For 10 crystals of space group Cmmm, the density and volume per atom were calculated with PBEsol, using VASP, and the results are collected in the following table. Unlike the other quantities, the mean atomic mass is not calculated but derived from the chemical formula.

| crystal | density (g/cm³) | volume per atom (Å³) | mean atomic mass (u) |
|---|---|---|---|
| CoIr3 | 19.84 | 13.30 | 158.90 |
| TlAsI4 | 5.37 | 40.53 | 131.15 |
| YZnNi4 | 7.96 | 13.52 | 64.84 |
| CuRh | 10.80 | 12.80 | 83.23 |
| MnCrO4 | 5.16 | 9.16 | 28.49 |
| AlFe2Sb3O9 | 6.72 | 10.68 | 43.20 |
| Ge3SnS4 | 4.79 | 20.13 | 58.10 |
| ScTi3O4 | 5.37 | 9.77 | 31.57 |
| CoCu3 | 9.36 | 11.07 | 62.39 |
| Hf3Nb2WN6 | 12.66 | 10.81 | 82.43 |

Of the crystals listed, TlAsI4 has the largest volume per atom, at 40.53 Å³, and MnCrO4 the smallest volume per atom, at 9.16 Å³. Crystals with a larger volume per atom tend, on the whole, to have a higher mean atomic mass as well. Ge3SnS4 departs from this trend. Its volume per atom is larger than that of CuRh (20.13 Å³ against 12.80 Å³), yet its mean atomic mass is lower (58.10 u against 83.23 u). Although the volume per atom of CoIr3 (13.30 Å³) is close to that of YZnNi4 (13.52 Å³), their mean atomic mass differs markedly: 158.90 u against 64.84 u.